# Crystals that contain boron and their minimum direct gaps

We calculate the minimum direct gaps of 15 crystals that contain boron with HSE03 in VASP 6.6.1, and the following table reports the results. All structures enter these calculations after a prior relaxation with PBEsol. Unlike the other columns, the mean atomic mass requires no calculation, since the formula determines it.

| crystal | structure | minimum direct gap (eV) | mean atomic mass (u) |
|---|---|---|---|
| GaB2PN2 | I-4m2 | 1.640 | 25 |
| GaBP2 | P3m1 | 1.031 | 36 |
| BN | wurtzite | 9.684 | 12 |
| AlB2AsP2 | Imm2 | 0.829 | 31 |
| B2PN | R3m | 2.098 | 17 |
| Al2InBN4 | P3m1 | 2.023 | 29 |
| AlGaBAs3 | P3m1 | 0.787 | 55 |
| BN | zinc blende | 10.336 | 12 |
| ScGaB2N4 | Amm2 | 2.983 | 24 |
| Ca2VBO6 | R3 | 4.097 | 24 |
| GaBN2 | R3m | 4.499 | 27 |
| B2AsN | P-4m2 | 0.407 | 28 |
| B2Te5 | I4/m | 1.271 | 94 |
| B2PN | P-4m2 | 1.062 | 17 |
| GaBP2 | P-4m2 | 1.233 | 36 |

Crystals with a higher mean atomic mass mostly have a smaller minimum direct gap. One exception concerns B2Te5 and B2AsN: B2Te5 has the higher mean atomic mass, 94 u compared with 28 u, but its minimum direct gap, 1.271 eV, is larger than the 0.407 eV of B2AsN. A comparison of GaBN2 with B2PN (P-4m2) gives one more exception. The mean atomic mass is higher for GaBN2 (27 u) than for B2PN (P-4m2) (17 u), but the minimum direct gap is larger for GaBN2 (4.499 eV) than for B2PN (P-4m2) (1.062 eV). A mean minimum direct gap of 0.674 eV characterizes the 3 crystals that contain arsenic, compared with 3.496 eV for the others.